Below are 10 crystals that contain oxygen. Their Debye temperature, effective hole mass and birefringence were computed at the LDA level with VASP 6.6.1.

| crystal | elastic Debye temperature (K) | hole mass (mₑ) | birefringence, extraordinary less ordinary index |
|---|---|---|---|
| LiTaO2 (P6_3/mmc) | 551.4 | 0.623 | -1.1535 |
| SnPbBi2O6 (R3) | 180.0 | 1.314 | -0.1039 |
| LuTaO4 (I-4m2) | 332.3 | 2.857 | -0.1022 |
| ScTaO4 (I-4m2) | 430.5 | 1.642 | -0.0847 |
| LuAl2GaO6 (R3) | 594.8 | 1.811 | -0.0533 |
| LaScAlBiO6 (R3) | 497.8 | 3.387 | -0.0370 |
| LuYO3 (P3m1) | 380.5 | 0.805 | -0.0333 |
| Al3InO6 (R3) | 767.5 | 2.041 | -0.0281 |
| CaO (rock salt) | 697.0 | 0.797 | 0.0000 |
| SnSiO4 (I4_1md) | 649.9 | 1.332 | 0.0823 |

Next we compare the birefringence with the Debye temperature. Crystals with a higher birefringence mostly have a higher Debye temperature as well. LuYO3 and LiTaO2 run against this tendency. Although LuYO3 has the higher birefringence (-0.0333, compared with -1.1535 for LiTaO2), its Debye temperature of 380.5 K is lower than the 551.4 K of LiTaO2.